This table reports calculated maximum atomic spin moment and maximum gap near the Fermi level for 9 bismuth-doped crystals. All values come from r2SCAN calculations performed in GPAW 26.7.0.

```
crystal,crystal structure,defect,max. spin moment of an atom (μB),max. gap near the Fermi level (eV)
CdCuAgSiTe4,I-4,"Bi-doped, cell of 40 atoms",0.080,0.54
K2SnAs2,Ibam,"Bi-doped, cell of 30 atoms",0.085,0.58
SiGe3Sn2N8,Pm,"Bi-doped, cell of 28 atoms",0.118,0.66
Si3Ge3N8,R3,"Bi-doped, cell of 28 atoms",0.130,1.22
MgCdTe2,P3m1,"Bi-doped, cell of 36 atoms",0.183,1.30
NaLuS2,R-3m,"Bi-doped, cell of 28 atoms",0.238,1.49
Si3N4,I-43d,"Bi-doped, cell of 28 atoms",0.122,1.71
WPbO4,P2_13,"Bi-doped, cell of 24 atoms",0.191,1.78
SnSiO4,P2_1,"Bi-doped, cell of 24 atoms",0.153,2.00
```

- The data suggest a general tendency: where the maximum gap near the Fermi level is larger, the maximum atomic spin moment is usually larger too.
- One departure from the trend concerns Bi-doped SnSiO4 and Bi-doped NaLuS2. With 2.00 eV against 1.49 eV, Bi-doped SnSiO4 has the larger maximum gap near the Fermi level, but its maximum atomic spin moment (0.153 μB) is smaller than that of Bi-doped NaLuS2 (0.238 μB).
- The maximum gap near the Fermi level ranges from 0.54 eV for Bi-doped CdCuAgSiTe4 to 2.00 eV for Bi-doped SnSiO4.